Crystals that contain tantalum and their calculated density of states near the Fermi level and formation energy

Calculations with rev-vdW-DF2 in Quantum ESPRESSO supply the density of states near the Fermi level and formation energy of the 14 crystals that contain tantalum shown below.

| crystal | structure | DOS within 0.2 eV of the Fermi level (states/eV per atom) | formation energy (eV/atom) |
|---|---|---|---|
| HfTaNbSe6 | P3m1 | 0.5 | -0.9688 |
| TaMoSe3S | P3m1 | 0.4 | -0.8256 |
| TaS2 | CdI2 type | 0.5 | -1.1906 |
| TaWTe2Se2 | P3m1 | 0.5 | -0.3874 |
| Ta2PdS6 | C2/m | 0.1 | -0.9844 |
| TaReSe2S2 | P-6m2 | 0.7 | -0.6160 |
| TaPtTe4 | P2/m | 0.6 | -0.2159 |
| TaNbMo2 | P4/mmm | 0.6 | -0.1583 |
| TaReSe2S2 | P3m1 | 0.8 | -0.6411 |
| TaW4 | R-3m | 0.4 | -0.0819 |
| TaNbSeS3 | P3m1 | 0.9 | -1.1146 |
| TaMoSnSe6 | P3m1 | 0.4 | -0.4461 |
| TaSi3SnC3 | R3m | 0.4 | 0.0851 |
| TaWSe3S | P3m1 | 0.4 | -0.8003 |

Comparison of the density of states near the Fermi level with the formation energy reveals no consistent tendency in either direction.